Crystals of two elements: calculated Fermi velocity and density of states near the Fermi level

The table lists the Fermi velocity and density of states near the Fermi level of 7 crystals of two elements, calculated with LDA in GPAW 26.7.0 with local orbitals. The crystal structures were relaxed beforehand with a different method, r2SCAN. Mean atomic masses are taken from the formulas, while all other values are calculated.

| crystal | structure | mean Fermi velocity (×10⁵ m/s) | DOS within 0.2 eV of the Fermi level (states/eV per atom) | mean atomic mass (u) |
|---|---|---|---|---|
| Al2Au | antifluorite | 11.4 | 0.3 | 84 |
| Al2Pd | antifluorite | 10.7 | 0.4 | 53 |
| ZnSe | rock salt | 4.9 | 0.4 | 72 |
| ZnSe | NiAs type | 3.4 | 0.2 | 72 |
| LiO | rock salt | 2.6 | 1.2 | 11 |
| LiO | zinc blende | 1.7 | 1.8 | 11 |
| Mn3Ge | Cu3Au type | 1.3 | 1.5 | 59 |

As a tendency, density of states near the Fermi level and Fermi velocity move in opposite directions across these crystals. The tendency does not hold for Al2Pd and ZnSe (NiAs type). With 0.4 states/eV per atom against 0.2 states/eV per atom, Al2Pd leads in density of states near the Fermi level, while its Fermi velocity of 10.7 ×10⁵ m/s is higher than the 3.4 ×10⁵ m/s of ZnSe (NiAs type). The Fermi velocity ranges from 1.3 ×10⁵ m/s for Mn3Ge to 11.4 ×10⁵ m/s for Al2Au.